**Calculated density and mean nearest-neighbour distance of crystals that contain bismuth**

The following table gives density and mean nearest-neighbour distance for 14 crystals that contain bismuth. These are calculated values, obtained with the unnamed code at the rVV10 level.

<table>
<tr><th>crystal</th><th>density (g/cm³)</th><th>mean nearest-neighbour distance (Å)</th></tr>
<tr><td>Bi5SbTe3Se3 (P3m1)</td><td>7.4</td><td>3.069</td></tr>
<tr><td>Bi5PTe3Se3 (P3m1)</td><td>7.4</td><td>3.020</td></tr>
<tr><td>GeBi2Te2Se2 (R-3m)</td><td>7.1</td><td>2.998</td></tr>
<tr><td>Bi3SbTe5Se (Cm)</td><td>7.0</td><td>3.054</td></tr>
<tr><td>BiSe2 (C2/m)</td><td>7.0</td><td>2.672</td></tr>
<tr><td>GaGeBi3Te7 (P3m1)</td><td>6.9</td><td>3.061</td></tr>
<tr><td>Bi2TeS2 (R-3m)</td><td>6.8</td><td>2.896</td></tr>
<tr><td>Bi4Te3S3 (C2/m)</td><td>6.8</td><td>2.906</td></tr>
<tr><td>BiSbSe3 (C2/m)</td><td>6.4</td><td>2.755</td></tr>
<tr><td>Ge2BiSbTe5 (R3m)</td><td>6.2</td><td>3.000</td></tr>
<tr><td>GaGe2BiSe5 (P3m1)</td><td>6.0</td><td>2.795</td></tr>
<tr><td>Hg3Bi2S2Cl8 (C2/m)</td><td>5.5</td><td>2.633</td></tr>
<tr><td>GeSnBi2Sb2S8 (R3m)</td><td>5.2</td><td>2.773</td></tr>
<tr><td>BiSb2AsS6 (Cm)</td><td>4.7</td><td>2.515</td></tr>
</table>

- Bi5SbTe3Se3 shows the largest mean nearest-neighbour distance in the table, at 3.069 Å, whilst BiSb2AsS6 shows the smallest, at 2.515 Å.
- There is a general tendency for the mean nearest-neighbour distance to be larger where the density is higher.
- This does not hold for every pair. BiSe2 has the higher density (7.0 g/cm³ against 6.2 g/cm³ for Ge2BiSbTe5), yet its mean nearest-neighbour distance is smaller: 2.672 Å against 3.000 Å.